### Reading a table of crystals with the cubic Laves structure: Poisson's ratio, longitudinal speed of sound and lattice parameter a

The Poisson's ratio, longitudinal speed of sound and lattice parameter a of 6 crystals with the cubic Laves structure appear in the table that follows. They come from calculations with SevenNet-l3i5, carried out in SevenNet. The mean atomic mass is not a result of the calculations. It follows directly from the chemical formula.

| crystal | Poisson's ratio | longitudinal speed of sound (km/s) | mean atomic mass (u) | a (Å) |
|---|---|---|---|---|
| HfNb2 | 0.4812 | 3.8 | 121.4 | 7.81 |
| NbZn2 | 0.3302 | 5.2 | 74.6 | 7.14 |
| BaAl2 | 0.3276 | 4.1 | 63.8 | 8.57 |
| CaAl2 | 0.3139 | 6.1 | 31.3 | 8.02 |
| LuAl2 | 0.3059 | 4.5 | 76.3 | 7.75 |
| SrAl2 | 0.3055 | 4.8 | 47.2 | 8.29 |

Of all the crystals listed, CaAl2 has the highest longitudinal speed of sound (6.1 km/s) and HfNb2 the lowest (3.8 km/s). Crystals with a higher longitudinal speed of sound tend, on the whole, to have a lower mean atomic mass.

Compare NbZn2 with BaAl2: NbZn2 has the higher longitudinal speed of sound, 5.2 km/s as against 4.1 km/s, and yet its mean atomic mass (74.6 u) is higher than that of BaAl2 (63.8 u). Going down the group, the longitudinal speed of sound decreases without a break: CaAl2 6.1 km/s, SrAl2 4.8 km/s, BaAl2 4.1 km/s.